### Ionisation energy, minimum direct gap and electron affinity of films that contain silver

I ran r2SCAN calculations in VASP on 18 films that contain silver to get their ionisation energy, minimum direct gap and electron affinity. The table gives the results. Before these calculations I relaxed the structures with PBEsol.

```
crystal          crystal structure                     film  ionisation energy (eV)  minimum direct gap (eV)  electron affinity (eV)
InAgSe2(100)                P4/nmm                    7.9 Å                    4.84                      0.4                    4.66
AgAsPI(110)                   Pmm2                    5.5 Å                    4.90                      0.5                    4.35
CoAgO2(11-20)                 R-3m                    5.7 Å                    4.79                      0.7                    4.28
Ag6TeO6(11-20)                 R-3                   10.3 Å                    5.18                      0.7                    4.65
CuAgS(010)                    Cmcm                   13.5 Å                    4.93                      0.9                    4.48
GaAgSe2(110)                 I-42d                    6.3 Å                    5.98                      1.6                    4.35
YAgTe2(100)                P-42_1m                    6.9 Å                    5.61                      1.7                    3.95
LiAgCl2(10-10)                R-3m                    6.5 Å                    6.14                      1.8                    4.39
AgBr(11-20)               wurtzite                   17.4 Å                    6.36                      1.8                    4.56
Ag2GeS3(100)                Cmc2_1                    5.8 Å                    5.85                      1.9                    3.99
AgGaS2(110)                  I-42d                   16.0 Å                    6.12                      1.9                    4.21
Cs2AgAuCl4(001)                  –  11 Å, Au at the surface                    5.33                      2.0                    3.34
AgInTe2(11-20)                R-3m                    4.2 Å                    5.56                      2.1                    3.52
AlAgSeS(010)                    Cc                    8.2 Å                    5.98                      2.4                    3.74
AlAgS2(110)                  I-42d                    9.9 Å                    6.26                      2.6                    3.80
AgCl(001)                rock salt                   10.9 Å                    5.60                      2.7                    4.00
Li2AgCl3(010)                 Immm                   13.1 Å                    5.81                      3.5                    2.33
Na3Ag2Cl5(001)                   –  14 Å, Ag at the surface                    5.97                      3.6                    3.70
```

On the whole, the electron affinity is smaller where the minimum direct gap is larger. AgBr(11-20) does not fit this: its minimum direct gap is larger than that of CoAgO2(11-20) (1.8 eV against 0.7 eV), yet its electron affinity is larger (4.56 eV against 4.28 eV).